Table of Young's moduli, calculated with revPBE in SIESTA 5.4.2, covering 8 crystals that contain tungsten. The column of mean atomic mass was worked out from the formulae, not calculated.

| crystal | mean atomic mass (u) | Young's modulus (GPa) |
|---|---|---|
| TiWC2 (P4/mmm) | 63.9 | 524 |
| WMo (CsCl type) | 139.9 | 348 |
| NbW (Cmmm) | 138.4 | 204 |
| ReWO6 (P4/mmm) | 58.3 | 320 |
| WO3 (P6/mmm) | 58.0 | 274 |
| CrWO6 (P4/mmm) | 41.5 | 286 |
| WMoN2 (P3m1) | 77.0 | 186 |
| WMo (Cmmm) | 139.9 | 340 |

The Young's modulus does not follow the mean atomic mass in any obvious way across these crystals. TiWC2 has the highest Young's modulus, at 524 GPa. WMoN2 has the lowest, at 186 GPa.